# Transverse speed of sound and mean nearest-neighbour distance of crystals of three elements: calculated values

The following table gives calculated values of the transverse speed of sound and mean nearest-neighbour distance for 11 crystals of three elements. All calculations were carried out with PBEsol in VASP.

```
crystal,transverse speed of sound (km/s),mean nearest-neighbour distance (Å)
LaPdPb2 (P4/mmm),1.6,3.27
KInSn (half-Heusler),1.8,3.16
Mg8GePb3 (Pm-3m),2.3,2.86
TiTaGe2 (Amm2),2.2,2.70
Hg5Se4S (R3m),1.4,2.63
CoCuSn2 (P-3m1),2.3,2.55
MgAl3Si8 (R-3m),4.3,2.50
ZnWS4 (P2/c),1.8,2.28
SrVO3 (cubic perovskite),4.6,2.07
YGaO3 (cubic perovskite),4.1,2.05
SrCrO3 (cubic perovskite),4.4,2.05
```

Of all the crystals listed, SrVO3 had the highest transverse speed of sound and Hg5Se4S the lowest. In most cases, a crystal with a larger mean nearest-neighbour distance than another had a lower transverse speed of sound. An exception was found in Mg8GePb3 and ZnWS4. Although the mean nearest-neighbour distance was larger for Mg8GePb3 (2.86 Å) than for ZnWS4 (2.28 Å), the transverse speed of sound of Mg8GePb3 was higher: 2.3 km/s against 1.8 km/s. The tendency was likewise broken by KInSn when set beside Hg5Se4S. Its mean nearest-neighbour distance was larger, 3.16 Å as opposed to 2.63 Å for Hg5Se4S, while its transverse speed of sound was higher, 1.8 km/s as opposed to 1.4 km/s. For the 3 crystals that contain oxygen, the mean transverse speed of sound was 4.4 km/s. For the rest of the table it was 2.2 km/s.